Crystals that contain antimony: Poisson's ratio and estimated Vickers hardness

This section treats 15 crystals that contain antimony. The table gives their Poisson's ratio and estimated Vickers hardness, each computed with LDA in GPAW.

| crystal | Poisson's ratio | estimated Vickers hardness (GPa) |
|---|---|---|
| AlGaSbP (Pmm2) | 0.2684 | 5.86 |
| In4SbAs3 (P-43m) | 0.2983 | 3.89 |
| GaIn3Sb4 (P-43m) | 0.2908 | 3.65 |
| AlGaIn2Sb2As2 (Pmm2) | 0.2883 | 4.32 |
| GaB2SbAs2 (I-4m2) | 0.2105 | 11.40 |
| GaSb (zinc blende) | 0.2553 | 5.07 |
| InBSb2 (P-4m2) | 0.3064 | 4.56 |
| InSb (zinc blende) | 0.2997 | 3.34 |
| GaIn2SbAs2 (I-4m2) | 0.2962 | 4.22 |
| Al3SbAs2 (P3m1) | 0.2712 | 5.53 |
| Al2SbAs (P3m1) | 0.2701 | 5.04 |
| AlGaSbAs (P3m1) | 0.2679 | 5.42 |
| Ga3InSb4 (P-43m) | 0.2724 | 4.37 |
| AlGaIn2Sb4 (Pmm2) | 0.2829 | 4.02 |
| AlSb (zinc blende) | 0.2738 | 4.59 |

For the Poisson's ratio, InBSb2 marks the upper end of the table at 0.3064, and GaB2SbAs2 marks the lower end at 0.2105. As a rule, though not without exception, the crystals with the higher Poisson's ratio show the lower estimated Vickers hardness. InBSb2 and GaIn3Sb4 depart from the trend. With a Poisson's ratio of 0.3064, InBSb2 exceeds GaIn3Sb4 (0.2908), yet the estimated Vickers hardness of InBSb2, 4.56 GPa, is higher than that of GaIn3Sb4, 3.65 GPa. The series AlSb 0.2738, GaSb 0.2553, InSb 0.2997 changes only one element, moving down its group, but the Poisson's ratio follows no single direction. A mean Poisson's ratio of 0.2919 characterizes the 8 crystals that contain indium, compared with 0.2596 for the others.